## Fermi velocity and degree of spin polarisation near the Fermi level for a set of crystals that contain chlorine

For 11 crystals that contain chlorine, Fermi velocity and degree of spin polarisation near the Fermi level were calculated with PBE+D3(BJ) using VASP. The results are given below.

| crystal | structure | mean Fermi velocity (×10⁵ m/s) | degree of spin polarisation (%) |
|---|---|---|---|
| CuCl2 | R-3m | 1.45 | 97.14 |
| ScCuPCl | R3m | 2.48 | 47.77 |
| VBrClO | Imm2 | 1.38 | 99.96 |
| LiDyPCl | R3m | 0.61 | 98.87 |
| VSBrCl | Imm2 | 1.29 | 98.51 |
| MgMnPCl | R3m | 2.04 | 64.08 |
| VAsCl | P3m1 | 1.47 | 12.47 |
| VTeBrCl | Imm2 | 2.62 | 83.95 |
| TiCl2 | CdI2 type | 2.80 | 13.55 |
| VSeBrCl | Imm2 | 1.50 | 88.90 |
| Fe2AsCl | P4mm | 2.98 | 21.19 |

A higher degree of spin polarisation near the Fermi level mostly goes with a lower Fermi velocity in this table. The tendency does not hold for VTeBrCl compared with VAsCl. With degree of spin polarisation near the Fermi level values of 83.95 % and 12.47 %, their Fermi velocities are 2.62 ×10⁵ m/s and 1.47 ×10⁵ m/s, so the Fermi velocity of VTeBrCl is higher. Going down the group in VSBrCl 1.29 ×10⁵ m/s, VSeBrCl 1.50 ×10⁵ m/s, VTeBrCl 2.62 ×10⁵ m/s, the Fermi velocity becomes larger each time. The Fermi velocity ranges from 0.61 ×10⁵ m/s for LiDyPCl to 2.98 ×10⁵ m/s for Fe2AsCl.